A table of volumes per atom for crystals that contain germanium

This table gives calculated values of volumes per atom for 12 crystals that contain germanium. The calculations were done with rVV10 in the unnamed code. Bear in mind that the mean atomic mass needs no calculation of this kind, since it comes straight from the formula.

```
crystal            mean atomic mass (u)  volume per atom (Å³)
GeH9C3Cl (P2_1/m)                    11                  10.9
Ge5C7 (P3m1)                         37                  11.9
MgGe2SnO5 (P3m1)                     41                  15.1
HfCuGe2O5 (P3m1)                     52                  15.0
GeSnS3 (P2_1/c)                      58                  25.2
Ge3SnSe3S (Pm)                       76                  25.2
GeSe (wurtzite)                      76                  29.8
Ge4TeSe2S (Cm)                       76                  25.7
Ge3Sn (P-4m2)                        84                  27.5
GeSnTe (P2_1/m)                     106                  33.2
GeSn3 (P-4m2)                       107                  33.9
Ge2BiSbTe5 (R3m)                    124                  32.9
```

Of the crystals in the table, GeSn3 has the largest volume per atom, at 33.9 Å³, and GeH9C3Cl has the smallest, at 10.9 Å³. There is a tendency here: the larger the volume per atom, the higher the mean atomic mass. It does not hold for every pair. Not every pair follows this. The mean atomic mass of MgGe2SnO5 (41 u) is lower than that of HfCuGe2O5 (52 u), even though MgGe2SnO5 has a larger volume per atom, 15.1 Å³ against 15.0 Å³. Splitting the table in two is useful here: the 3 crystals that contain tellurium average 30.6 Å³ in volume per atom, and the others average 21.6 Å³.